Calculations with AM05 in Quantum ESPRESSO gave density of states near the Fermi level and Fermi velocity for 7 elemental crystals. The table collects the results. Relaxation of the structures was done separately, with PBE.

| crystal | DOS within 0.2 eV of the Fermi level (states/eV per atom) | mean Fermi velocity (×10⁵ m/s) |
|---|---|---|
| Ti (hcp) | 1.09 | 2.71 |
| Ir (fcc) | 0.96 | 7.57 |
| K (hcp) | 0.74 | 7.96 |
| Au (bcc) | 0.30 | 13.60 |
| Au (C2/m) | 0.29 | 13.64 |
| Ag (fcc) | 0.28 | 13.83 |
| Ag (C2/m) | 0.27 | 13.85 |

The order by the Fermi velocity is the exact reverse of the order by the density of states near the Fermi level. At 1.09 states/eV per atom, Ti has the highest density of states near the Fermi level in the table. At the other end stands Ag (C2/m), with 0.27 states/eV per atom.